## Sheets that contain tellurium and their calculated electron affinity, ionisation energy and band gap

For this numerical experiment the electron affinity, ionisation energy and band gap of 6 sheets that contain tellurium were calculated with WC, using Quantum ESPRESSO, and the results are collected in the following table. The structures used here were not relaxed in the present calculations but had previously been relaxed with PBEsol.

```
crystal    electron affinity (eV)  ionisation energy (eV)  band gap (eV)
MnBiSbTe4                   4.081                     4.4           0.37
In2Te5                      3.887                     4.9           1.05
PbTe                        4.268                     5.0           0.68
SnBi2Te4                    4.390                     5.1           0.71
Pt3Te2Se4                   4.221                     5.3           1.10
PbBi2Te4                    4.427                     5.4           0.99
```

The electron affinity spans a range from 3.887 eV for In2Te5 up to 4.427 eV for PbBi2Te4. A general tendency emerges from the data, in that a larger electron affinity is usually found in crystals with a higher ionisation energy. An exception to the trend appears when In2Te5 is compared with MnBiSbTe4. The ionisation energy of In2Te5, 4.9 eV, is higher than that of MnBiSbTe4, 4.4 eV, and still its electron affinity is smaller, 3.887 eV against 4.081 eV. The 3 crystals that contain bismuth have a mean electron affinity of 4.299 eV, while the remaining crystals average 4.125 eV.